### Mean nearest-neighbour distance and density: crystals of space group Pmm2

We calculated the mean nearest-neighbour distance and density of 18 crystals of space group Pmm2 with MACE-MPA-0, using MACE. The table collects the results. The mean atomic mass is read off the formula. It is not an output of the calculations.

| crystal | mean atomic mass (u) | mean nearest-neighbour distance (Å) | density (g/cm³) |
|---|---|---|---|
| BC2N | 12.21 | 1.5588 | 3.4 |
| Ca2Zn2S3O | 40.39 | 2.4334 | 3.7 |
| Si3GeO8 | 23.74 | 1.7892 | 4.6 |
| BaTi2SnO6 | 44.78 | 2.0006 | 4.9 |
| Ta3VS10 | 65.31 | 2.3157 | 4.9 |
| Ga2SbAs | 84.03 | 2.5494 | 5.2 |
| ZrTi6TaSi8 | 49.00 | 2.6039 | 5.4 |
| Sr2NbBiO6 | 57.31 | 2.1131 | 5.4 |
| Sc3Ge2BiTe4Se4 | 93.96 | 2.7689 | 5.6 |
| AlCuSn2O6 | 42.39 | 2.0170 | 5.9 |
| Sc2GaInN4 | 41.31 | 2.2054 | 6.0 |
| TaInSeS | 101.70 | 2.6395 | 7.3 |
| BaSrHfPbO6 | 70.66 | 2.2328 | 7.7 |
| Ti2AgPd | 77.51 | 2.7718 | 7.9 |
| Hf2TiMoO8 | 52.40 | 2.0046 | 7.9 |
| Hf3TiO8 | 59.28 | 1.9929 | 8.9 |
| TaNb5N6 | 60.79 | 2.2249 | 9.2 |
| TiTa2WSi4 | 88.24 | 2.5982 | 9.6 |

Crystals with a higher mean atomic mass mostly have a larger mean nearest-neighbour distance too. Ca2Zn2S3O and Hf3TiO8 are one counterexample. The mean atomic mass of Hf3TiO8 (59.28 u) is higher than that of Ca2Zn2S3O (40.39 u), but the mean nearest-neighbour distance of Hf3TiO8 (1.9929 Å) is smaller than that of Ca2Zn2S3O (2.4334 Å). The mean nearest-neighbour distance ranges from 1.5588 Å for BC2N up to 2.7718 Å for Ti2AgPd.